# Computed net spin moment per atom and formation energy for a set of crystals of space group Cmmm that contain arsenic

For 6 crystals of space group Cmmm that contain arsenic, the net spin moment per atom and formation energy were calculated with PBE in VASP. The results follow. Mean atomic mass is determined by the formula and was not calculated.

```
crystal,net moment per atom (μB),mean atomic mass (u),formation energy (eV/atom)
CsKFe4As4,0.31,70,-0.28
CsRbFe4As4,0.32,74,-0.28
RbKFe4As4,0.32,65,-0.29
RbKMn4As4,0.00,64,-0.35
RbBaFe4As4,0.19,75,-0.40
KBaFe4As4,0.00,70,-0.43
```

A higher formation energy generally goes with a larger net spin moment per atom. Compare CsKFe4As4 and RbKFe4As4. The formation energy is higher for CsKFe4As4 (-0.28 eV/atom) than for RbKFe4As4 (-0.29 eV/atom), while the net spin moment per atom is smaller for CsKFe4As4 (0.31 μB) than for RbKFe4As4 (0.32 μB).